# Worked example: maximum atomic spin moment and band gap of crystals that contain potassium

Using GPAW 26.7.0 with HSE06@PBE, maximum atomic spin moment and band gap were computed for 6 crystals that contain potassium, and these values make up the table below. The crystal structures used here had previously been relaxed with PBE. Only the mean atomic mass was obtained without calculation, simply from the formula.

```
crystal	structure	max. spin moment of an atom (μB)	band gap (eV)	mean atomic mass (u)
KAl2MoF6	Fm-3m	2.433	1.54	30
KIn2MoF6	Fm-3m	2.452	1.77	48
KTl2MoF6	Fm-3m	2.456	1.93	66
K2ReBr6	Fm-3m	2.209	2.55	83
K2ReBr3Cl3	R3m	2.204	2.64	68
K2ReCl6	Fm-3m	2.203	2.75	53
```

Band gap and maximum atomic spin moment tend to move in opposite directions here, a larger band gap mostly coming with a smaller maximum atomic spin moment. Compare KTl2MoF6 with KAl2MoF6. With 1.93 eV against 1.54 eV, KTl2MoF6 has the larger band gap, and still its maximum atomic spin moment is larger: 2.456 μB against 2.433 μB. The maximum atomic spin moment ranges from 2.203 μB for K2ReCl6 up to 2.456 μB for KTl2MoF6.